### Calculated elastic constant C12 and lattice parameter a of crystals with the cubic Laves structure that contain aluminium

The table lists the elastic constant C12 and lattice parameter a of 6 crystals with the cubic Laves structure that contain aluminium, calculated with MACE-MPA-0 in MACE 0.3.16.

| crystal | C12 (GPa) | a (Å) |
|---|---|---|
| ScAl2 | 50.7 | 7.5992 |
| ErAl2 | 36.4 | 7.8350 |
| YAl2 | 30.7 | 7.8781 |
| CaAl2 | 30.1 | 7.9798 |
| SrAl2 | 23.7 | 8.2726 |
| BaAl2 | 9.8 | 8.5298 |

Extremes of elastic constant C12: maximum 50.7 GPa (ScAl2), minimum 9.8 GPa (BaAl2). Ordered by lattice parameter a, the crystals fall in exactly the reverse sequence of their order by elastic constant C12. Values of elastic constant C12 along a group: CaAl2 30.1 GPa, SrAl2 23.7 GPa, BaAl2 9.8 GPa. Each step down the group reduces the elastic constant C12.